The table lists the band gaps of 9 crystals that contain oxygen, calculated with RPBE in ABINIT 10.8.3. The crystal structures had been relaxed with PBE before these calculations. Mean atomic masses were taken from the formulas and did not come from the calculations.

```json
[
  {"crystal": "SiO2", "structure": "P6_222", "band gap (eV)": 5.82, "mean atomic mass (u)": 20},
  {"crystal": "ScAlMgO4", "structure": "R3m", "band gap (eV)": 4.40, "mean atomic mass (u)": 23},
  {"crystal": "LiTaO3", "structure": "R3c", "band gap (eV)": 3.88, "mean atomic mass (u)": 47},
  {"crystal": "SrZrO3", "structure": "cubic perovskite", "band gap (eV)": 3.38, "mean atomic mass (u)": 45},
  {"crystal": "HfGeO4", "structure": "Cmmm", "band gap (eV)": 1.64, "mean atomic mass (u)": 53},
  {"crystal": "GaBiO3", "structure": "R32", "band gap (eV)": 1.62, "mean atomic mass (u)": 65},
  {"crystal": "ZnSnO3", "structure": "R32", "band gap (eV)": 1.07, "mean atomic mass (u)": 46},
  {"crystal": "SnPbO3", "structure": "Amm2", "band gap (eV)": 0.94, "mean atomic mass (u)": 75},
  {"crystal": "LiBiO3", "structure": "R-3c", "band gap (eV)": 0.56, "mean atomic mass (u)": 53}
]
```

A larger band gap generally went together with a lower mean atomic mass. HfGeO4 was an exception when compared with ZnSnO3. Its band gap was larger, 1.64 eV against 1.07 eV, and yet its mean atomic mass was higher, 53 u against 46 u. The calculated band gap was largest for SiO2 (5.82 eV) and smallest for LiBiO3 (0.56 eV).